Using HLE17 in VASP, we calculated the Fermi velocity and density of states near the Fermi level of 6 crystals of two elements, and the results are collected in the table below. Each structure had first been relaxed with PBEsol, a separate method from that used for the calculations themselves. The mean atomic mass is given by the formula of each crystal, not by the calculations.

```
crystal   structure  mean atomic mass (u)  mean Fermi velocity (×10⁵ m/s)  DOS within 0.2 eV of the Fermi level (states/eV per atom)
GaAs      NiAs type                 72.32                           7.787                                                        0.4
Cd3N          P-6m2                 87.81                           4.932                                                        0.5
AlCo3    Cu3Au type                 50.95                           3.131                                                        0.6
Mn3N          P-6m2                 44.71                           2.782                                                        0.8
Fe3N          P-6m2                 45.39                           1.846                                                        1.0
V3N           P-6m2                 41.71                           2.201                                                        1.1
```

A higher Fermi velocity tends to go with a lower density of states near the Fermi level in this table. The comparison of V3N with Fe3N goes against the trend. With 2.201 ×10⁵ m/s to 1.846 ×10⁵ m/s, V3N has the higher Fermi velocity, but with 1.1 states/eV per atom to 1.0 states/eV per atom, its density of states near the Fermi level is the higher of the two. Of all the crystals here, V3N has the highest density of states near the Fermi level, at 1.1 states/eV per atom, and GaAs the lowest density of states near the Fermi level, at 0.4 states/eV per atom.